## Calculated maximum gap near the Fermi level and distance to the site's neighbours for zinc-doped crystals

Calculated values of the maximum gap near the Fermi level and distance to the site's neighbours for 17 zinc-doped crystals are collected in the table. The calculations used PBEsol in VASP 6.6.1.

```
crystal	crystal structure	defect	max. gap near the Fermi level (eV)	mean distance to neighbours (Å)
CdHgS2	R3m	Zn-doped, cell of 28 atoms	0.26	2.341
Al5SbAs2P2	R3m	Zn-doped, cell of 30 atoms	0.38	2.417
Al4Ga3Sb3As4	R3m	Zn-doped, cell of 42 atoms	0.36	2.515
AlGa2In3N6	P3m1	Zn-doped, cell of 36 atoms	0.41	1.990
AlInCu2O4	P-3m1	Zn-doped, cell of 32 atoms	0.65	2.137
GaInP2	R3m	Zn-doped, cell of 28 atoms	0.76	2.336
Al2Ga2InAs5	R3m	Zn-doped, cell of 30 atoms	0.54	2.440
GaAlN2	C222	Zn-doped, −1.5% biaxial strain in the (110) plane, cell of 32 atoms	2.59	1.990
Li2ZrTeO6	R3	Zn-doped, cell of 40 atoms	2.52	1.989
MgAlInO4	R3m	Zn-doped, cell of 28 atoms	2.21	1.997
InGeSbTe4	–	Zn-doped, sheet, cell of 28 atoms	0.33	3.171
Ga2CuAsS2	I-4m2	Zn-doped, cell of 30 atoms	0.22	2.370
AlPO4	C222_1	Zn-doped, cell of 24 atoms	5.23	1.903
CdSnO3	C2/m	Zn-doped, cell of 30 atoms	0.82	1.990
GaB4P5	Cm	Zn-doped, cell of 30 atoms	0.37	2.220
Al2Ga4As5P	P3m1	Zn-doped, cell of 36 atoms	0.63	2.426
Al3Ga2AsP4	R3m	Zn-doped, cell of 30 atoms	1.28	2.352
```

At the top of the range of maximum gap near the Fermi level is Zn-doped AlPO4 with 5.23 eV. At the bottom is Zn-doped Ga2CuAsS2 with 0.22 eV. A larger distance to the site's neighbours mostly goes with a smaller maximum gap near the Fermi level in this table. The tendency does not hold for Zn-doped Al3Ga2AsP4 and Zn-doped AlGa2In3N6: Zn-doped Al3Ga2AsP4 has the larger distance to the site's neighbours, 2.352 Å against 1.990 Å, but a larger maximum gap near the Fermi level, 1.28 eV against 0.41 eV. Compare Zn-doped Al2Ga2InAs5 and Zn-doped CdHgS2 as well. The distance to the site's neighbours of Zn-doped Al2Ga2InAs5 (2.440 Å) is larger than that of Zn-doped CdHgS2 (2.341 Å), while the maximum gap near the Fermi level of Zn-doped Al2Ga2InAs5 is larger, with 0.54 eV against 0.26 eV. Grouping the crystals helps here: the 5 that contain oxygen have a mean maximum gap near the Fermi level of 2.29 eV, the rest a mean of 0.68 eV.